### Results for crystals of space group Pmm2 that contain oxygen: minimum direct gaps

The table lists the minimum direct gaps of 10 crystals of space group Pmm2 that contain oxygen, calculated with WC in Quantum ESPRESSO 7.5. The geometries came from an earlier relaxation with PBE. The mean atomic masses were derived from the formulas alone.

| crystal | mean atomic mass (u) | minimum direct gap (eV) |
|---|---|---|
| Mg2HfTiO6 | 37 | 3.1 |
| HfTiGe2O6 | 47 | 2.2 |
| Zr3HfO8 | 48 | 4.2 |
| Ba2HfTiO6 | 60 | 2.7 |
| ZrHf3O8 | 63 | 4.5 |
| BaCaHf2O6 | 63 | 3.8 |
| TiSnPb2O6 | 68 | 1.8 |
| BaSrHf2O6 | 68 | 3.9 |
| BaHf2SnO6 | 71 | 3.1 |
| SrHf2PbO6 | 75 | 3.3 |

Of all entries, ZrHf3O8 gave the largest minimum direct gap (4.5 eV) and TiSnPb2O6 the smallest (1.8 eV). In this set, the mean atomic mass did not follow the minimum direct gap in any clear way.